## Ionisation energy and band gap for a set of films that contain magnesium

Each row gives ionisation energy and band gap for one of 9 films that contain magnesium. The values come from PBE calculations in CP2K. Before these calculations, all structures had been relaxed with PBEsol.

| crystal | crystal structure | film | ionisation energy (eV) | band gap (eV) |
|---|---|---|---|---|
| MgHf2O5(001) | Cmcm | 15.5 Å | 5.447 | 3.808 |
| MgTiO3(0001) | R-3 | 13.9 Å | 5.869 | 3.590 |
| MgZnO2(010) | Cm | 8.2 Å | 5.672 | 2.126 |
| Mg3Zn5Sn2O10(11-20) | – | 8 Å, Sn at the surface | 5.295 | 1.895 |
| Mg3Zn2HgO6(100) | C2 | 9.8 Å | 5.943 | 1.321 |
| Mg2AsI(11-20) | P3m1 | 8.2 Å | 4.882 | 1.240 |
| MgPbSeS(11-20) | R3m | 6.0 Å | 4.418 | 0.854 |
| Mg3Zn5Ni2O10(11-20) | – | 8 Å, Ni at the surface | 5.200 | 0.314 |
| Mg4SiGe(11-20) | R-3m | 11.2 Å | 3.946 | 0.160 |

Mg3Zn2HgO6(100) has the highest ionisation energy in the table, at 5.943 eV. Mg4SiGe(11-20) has the lowest, at 3.946 eV. The band gap and the ionisation energy tend to increase together in this table. Compare MgHf2O5(001) with Mg3Zn2HgO6(100). The band gap is 3.808 eV for MgHf2O5(001) and 1.321 eV for Mg3Zn2HgO6(100). The ionisation energy is 5.447 eV for MgHf2O5(001) and 5.943 eV for Mg3Zn2HgO6(100), so MgHf2O5(001) has the lower ionisation energy despite its larger band gap.